Substitution energy, maximum gap near the Fermi level and distance to the site's neighbours for tungsten-doped crystals

Using PBEsol as implemented in the unnamed plane-wave code, the substitution energy, maximum gap near the Fermi level and distance to the site's neighbours were calculated for 10 tungsten-doped crystals. The results are shown below.

```
crystal    crystal structure                     defect  substitution energy (eV)  max. gap near the Fermi level (eV)  mean distance to neighbours (Å)
CaF2                fluorite  W-doped, cell of 24 atoms                      11.4                                4.51                             2.40
ZnS                   P6_3mc  W-doped, cell of 32 atoms                       4.6                                1.74                             2.31
Ta2O5                   Cmmm  W-doped, cell of 28 atoms                       3.1                                1.94                             1.94
BaTiO3                  P4mm  W-doped, cell of 40 atoms                       3.1                                1.70                             1.95
LaVO4                 P2_1/c  W-doped, cell of 24 atoms                       2.5                                3.16                             1.82
MgTaNbO6             P-42_1m  W-doped, cell of 36 atoms                       2.5                                2.25                             1.94
Nb2O5                   Pbam  W-doped, cell of 28 atoms                       2.3                                2.53                             1.87
MgMoO4                  C2/m  W-doped, cell of 24 atoms                      -0.6                                3.76                             1.78
BaMoO4                I4_1/a  W-doped, cell of 24 atoms                      -0.6                                4.09                             1.79
Sr2ZnMoO6               I4/m  W-doped, cell of 40 atoms                      -1.0                                2.29                             1.92
```

- Of the crystals in the table, W-doped CaF2 has the highest substitution energy, 11.4 eV, and W-doped Sr2ZnMoO6 the lowest, -1.0 eV.
- Crystals with a larger distance to the site's neighbours mostly have a higher substitution energy as well.
- A case that runs against it is W-doped Sr2ZnMoO6, whose distance to the site's neighbours of 1.92 Å exceeds the 1.82 Å of W-doped LaVO4, while its substitution energy of -1.0 eV is lower than the value for W-doped LaVO4, 2.5 eV.

We consider neutral defects only, with energies given for atoms exchanged with the pure elements.